**Density of states near the Fermi level, maximum atomic spin moment and degree of spin polarisation near the Fermi level for a set of crystals that contain manganese**

Calculations with LDA (VWN) in FLEUR were carried out for 8 crystals that contain manganese. The table gives the resulting density of states near the Fermi level, maximum atomic spin moment and degree of spin polarisation near the Fermi level. The geometries were not relaxed in these calculations but taken from an earlier relaxation with LDA. The mean atomic mass is derived from the formula alone and does not come from the calculations.

```
crystal            DOS within 0.2 eV of the Fermi level (states/eV per atom)  mean atomic mass (u)  max. spin moment of an atom (μB)  degree of spin polarisation (%)
MnCdTe2 (P-3m1)                                                         0.69                 105.6                              3.83                             11.6
TiMn2AuO4 (Pmmm)                                                        0.23                  52.3                              4.15                             61.4
Mn2Co4SiSb (R-3m)                                                       0.75                  61.9                              2.89                             26.8
Mn2NiAuO4 (Pmmm)                                                        0.50                  53.7                              3.99                             17.1
VMn2AuO4 (Pmmm)                                                         0.51                  52.7                              4.12                             38.9
Mn2Co4GeSb (R-3m)                                                       0.61                  67.5                              3.00                             16.4
Mn2AuPd (Heusler)                                                       0.69                 103.3                              3.73                             54.5
Mn2CoAuO4 (Pmmm)                                                        0.41                  53.7                              3.96                             26.2
```

In most cases, a crystal with a higher density of states near the Fermi level has a smaller maximum atomic spin moment. VMn2AuO4 and Mn2CoAuO4 run against this tendency. VMn2AuO4 has the higher density of states near the Fermi level of the two (0.51 states/eV per atom against 0.41 states/eV per atom), yet its maximum atomic spin moment is larger (4.12 μB against 3.96 μB).

These results do not indicate whether every crystal listed can be prepared, and some are purely hypothetical.